## Table: ionisation energy and minimum direct gap for films that contain carbon

Runs with LDA in Quantum ESPRESSO 7.5 give the ionisation energy and minimum direct gap of 9 films that contain carbon shown below. All structures were relaxed with PBEsol before these calculations.

| crystal | crystal structure | film | ionisation energy (eV) | minimum direct gap (eV) |
|---|---|---|---|---|
| RbSrCO3F(11-20) | – | 8 Å, O at the surface | 5.6 | 3.5 |
| Rb3Sr3C3S2O7F3(11-20) | – | 8 Å, S at the surface | 5.4 | 3.0 |
| Rb3Sr3Se2C3O7F3(11-20) | – | 8 Å, Se at the surface | 5.2 | 2.6 |
| SiC(10-10) | wurtzite | 10.7 Å, H-capped | 5.1 | 2.9 |
| GeSiC2(11-20) | R3m | 9.5 Å, H-capped | 4.9 | 2.1 |
| Si4C(100) | I-4m2 | 3.5 Å | 4.7 | 0.4 |
| BaP2C(10-10) | R-3m | 9.0 Å | 4.7 | 1.0 |
| TiSiC2(11-20) | P6_3mc | 8.1 Å | 4.6 | 0.6 |
| Sr2Li2TeC(100) | Pmn2_1 | 8.2 Å | 2.7 | 0.3 |

- A higher ionisation energy mostly goes with a larger minimum direct gap.
- Compare Rb3Sr3Se2C3O7F3(11-20) with SiC(10-10): the ionisation energy of Rb3Sr3Se2C3O7F3(11-20) is higher at 5.2 eV (against 5.1 eV), but its minimum direct gap of 2.6 eV is smaller than the 2.9 eV of SiC(10-10).
- Of all entries, Sr2Li2TeC(100) shows the smallest minimum direct gap, 0.3 eV, and RbSrCO3F(11-20) the largest minimum direct gap, 3.5 eV.
- Averaged over the 3 crystals that contain oxygen, the minimum direct gap is 3.0 eV. The others average 1.2 eV.